**Young's modulus, formation energy and Poisson's ratio of crystals of space group P-6m2 that contain titanium**

The table lists the Young's modulus, formation energy and Poisson's ratio of 6 crystals of space group P-6m2 that contain titanium. All values were calculated with PBEsol in Quantum ESPRESSO.

```
crystal    Young's modulus (GPa)  formation energy (eV/atom)  Poisson's ratio
Sc7Ti                         91                        0.04           0.2581
ScTi7                        134                        0.03           0.2940
MgTiIn2N4                    137                       −0.50           0.3510
TiVC2                        222                       −0.50           0.3407
TiNbC2                       217                       −0.56           0.3438
TiTa2CN2                     461                       −1.09           0.2537
```

In most cases, the crystal with the higher formation energy has the lower Young's modulus. TiVC2 and TiNbC2 go against this tendency. The formation energy of TiVC2 is higher, at −0.50 eV/atom against −0.56 eV/atom. Yet its Young's modulus is higher, at 222 GPa against 217 GPa. Among these crystals, the formation energy is highest for Sc7Ti (0.04 eV/atom). It is lowest for TiTa2CN2 (−1.09 eV/atom).